Crystals of space group Cmme: formation energy and density

Here we consider 6 crystals of space group Cmme and report their formation energy and density, which were calculated at the AM05 level with SIESTA.

```
crystal    formation energy (eV/atom)  density (g/cm³)
Mg3AsP                          -0.38            2.576
NaAgAu2O2                       -0.32            8.585
Zn3AsP                           0.16            5.260
TaNb                             0.00           12.884
NaAuO                           -0.68            6.971
Cd3AsP                           0.18            5.979
```

The density ranges from 2.576 g/cm³ for Mg3AsP to 12.884 g/cm³ for TaNb. Within this table, the density and the formation energy show no clear relation to each other. For the 3 entries that contain arsenic, the mean density comes to 4.605 g/cm³. The other entries average 9.480 g/cm³.